For each of 12 films with (001) faces, the table gives minimum direct gap, ionisation energy and electron affinity. Values are results of r2SCAN calculations carried out with the unnamed plane-wave code.

| crystal | crystal structure | film | minimum direct gap (eV) | ionisation energy (eV) | electron affinity (eV) |
|---|---|---|---|---|---|
| ZrO2(001) | Pnma | 9.7 Å | 4.55 | 6.392 | 1.90 |
| LaYO3(001) | C2/m | 11.4 Å | 4.04 | 5.212 | 1.22 |
| HfO2(001) | rutile | 4.9 Å | 3.07 | 4.937 | 1.87 |
| Li2O(001) | Pnma | 5.8 Å | 2.81 | 3.713 | 0.91 |
| CaC2(001) | I4/mmm | 9.5 Å | 2.12 | 6.313 | 4.19 |
| Al2Ga2GeO8(001) | C2/m | 7.6 Å | 2.02 | 6.980 | 4.98 |
| Ge(001) | diamond | 7.2 Å, H-capped | 1.90 | 5.114 | 3.22 |
| SiGe(001) | C2/c | 7.2 Å, H-capped | 1.32 | 4.675 | 3.48 |
| Si(001) | diamond | 12.2 Å, H-capped | 1.32 | 5.133 | 3.82 |
| Sr2NF(001) | – | 13 Å, F at the surface | 1.17 | 2.495 | 1.32 |
| LaAs2(001) | P2_1/c | 20.3 Å | 0.62 | 3.653 | 3.30 |
| ScN(001) | rock salt | 6.7 Å | 0.54 | 3.627 | 3.08 |

The largest minimum direct gap in the table belongs to ZrO2(001) (4.55 eV), the smallest to ScN(001) (0.54 eV). The minimum direct gap and the ionisation energy broadly rise together: a larger minimum direct gap usually comes with a higher ionisation energy. A counterexample is Li2O(001) against Si(001): its minimum direct gap is larger (2.81 eV against 1.32 eV), but its ionisation energy of 3.713 eV is lower than the 5.133 eV of Si(001). Splitting the table by whether the crystals contain oxygen gives mean minimum direct gaps of 3.30 eV for those 5 crystals and 1.28 eV for the others.